**Survey of minimum direct gaps across crystals that contain caesium**

The table below gives the minimum direct gaps of 12 crystals that contain caesium, calculated with HSE03 in VASP. The crystal structures were relaxed beforehand with PBE, a different method from the one used for the values here. The mean atomic mass listed here requires no calculation beyond averaging the atomic masses in the formula.

```
crystal              minimum direct gap (eV)  mean atomic mass (u)
Cs2GePbCl6 (P4/mmm)                      1.9                 75.84
CsRbClF (P4mm)                           6.0                 68.21
Cs3Br2Cl (P-6m2)                         5.2                 99.00
Cs2GePbI6 (P4/mmm)                       1.2                130.71
Cs2GePbBr6 (P4/mmm)                      1.5                102.51
Cs3HBr2 (P-6m2)                          3.7                 93.26
Cs2PbO3 (Cmc2_1)                         2.5                 86.84
Cs3IBr2 (P-6m2)                          4.5                114.24
Cs2RbLaCl6 (Fm-3m)                       5.9                 70.29
Cs2LiLuCl6 (Fm-3m)                       6.5                 66.04
Cs2NaLaCl6 (Fm-3m)                       6.3                 64.04
Cs3Br2F (P-6m2)                          5.1                 96.26
```

The minimum direct gap ranges from 1.2 eV for Cs2GePbI6 up to 6.5 eV for Cs2LiLuCl6. Crystals with a larger minimum direct gap tend, on the whole, to have a lower mean atomic mass. One departure from the trend involves Cs3Br2Cl and Cs2GePbCl6. The minimum direct gap is 5.2 eV for Cs3Br2Cl and 1.9 eV for Cs2GePbCl6, whereas the mean atomic mass is 99.00 u and 75.84 u respectively, so the mean atomic mass of Cs3Br2Cl is higher despite its larger minimum direct gap. Another exception is found in Cs3IBr2 and Cs2PbO3. Although Cs3IBr2 has the larger minimum direct gap, at 4.5 eV compared with 2.5 eV, its mean atomic mass is higher, being 114.24 u against 86.84 u for Cs2PbO3. Moving down the group within the series Cs2GePbCl6 1.9 eV, Cs2GePbBr6 1.5 eV, Cs2GePbI6 1.2 eV, the minimum direct gap goes down each time.